For 13 crystals of space group Imm2 we have calculated the minimum optical phonon frequency, shear modulus and bulk modulus with PET-OMat-S, and the runs were done in UPET 0.3.1. The results are tabulated below.

<table>
<tr><th>crystal</th><th>min. optical phonon at Γ (cm⁻¹)</th><th>shear modulus (GPa)</th><th>bulk modulus (GPa)</th></tr>
<tr><td>Ca2MgHgPd</td><td>56.93</td><td>15.2</td><td>42.40</td></tr>
<tr><td>Al3In2P5</td><td>61.74</td><td>40.0</td><td>72.95</td></tr>
<tr><td>SiGe4Sn</td><td>60.55</td><td>37.0</td><td>54.04</td></tr>
<tr><td>CoPdPt</td><td>113.46</td><td>73.5</td><td>175.47</td></tr>
<tr><td>Ge9C</td><td>64.15</td><td>48.4</td><td>65.31</td></tr>
<tr><td>V4Fe4N</td><td>83.42</td><td>88.9</td><td>190.77</td></tr>
<tr><td>LaSmNi2Rh2</td><td>83.72</td><td>39.3</td><td>117.30</td></tr>
<tr><td>Ti3Al8Mo</td><td>101.87</td><td>62.8</td><td>112.27</td></tr>
<tr><td>Ga5SbAs4</td><td>54.01</td><td>36.1</td><td>55.03</td></tr>
<tr><td>Ga2MoB2</td><td>116.47</td><td>48.0</td><td>146.36</td></tr>
<tr><td>Si4GeSn</td><td>76.94</td><td>44.8</td><td>69.90</td></tr>
<tr><td>NbW3C4</td><td>164.97</td><td>234.1</td><td>350.18</td></tr>
<tr><td>LiYAlSi2</td><td>101.10</td><td>29.9</td><td>65.94</td></tr>
</table>

For minimum optical phonon frequency, the extremes are NbW3C4 at 164.97 cm⁻¹ and Ga5SbAs4 at 54.01 cm⁻¹, the former being the highest and the latter the lowest in the set. Where the bulk modulus is higher, the minimum optical phonon frequency is mostly higher as well, though not in every case. V4Fe4N goes against this: its bulk modulus is higher than that of Ti3Al8Mo (190.77 GPa against 112.27 GPa), yet its minimum optical phonon frequency is lower (83.42 cm⁻¹ against 101.87 cm⁻¹).